This entry records the densities of 11 crystals with the cubic Laves structure that contain gallium. The values came from PBE calculations run in VASP. The column for mean atomic mass came from the chemical formula alone, not from any calculation. Volumes from PBE tend to be slightly larger than measured ones. The densities were therefore expected to be slightly low.

```
crystal  mean atomic mass (u)  density (g/cm³)
GaSe2                      76             5.27
Ga2Mo                      78             8.64
CsGa2                      91             5.05
Ga2Ge                      71             5.93
Ga2I                       89             5.37
Ga2Cd                      84             6.54
Ga2N                       51             4.93
LiGa2                      49             4.40
Zn2Ga                      67             6.51
Ta2Ga                     144            12.30
GaIr2                     151            15.07
```

Crystals with a higher density mostly had a higher mean atomic mass as well. Zn2Ga and CsGa2 were one exception. Although Zn2Ga had the higher density (6.51 g/cm³, against 5.05 g/cm³ for CsGa2), its mean atomic mass of 67 u was lower than the 91 u of CsGa2. Although the atoms of CsGa2 were heavier on average, it was the less dense of the two. Its volume per atom was 29.8 Å³, compared with 17.1 Å³ for Zn2Ga, and density is mean atomic mass divided by volume per atom. That explained it fully. The density ranged from 4.40 g/cm³ for LiGa2 up to 15.07 g/cm³ for GaIr2.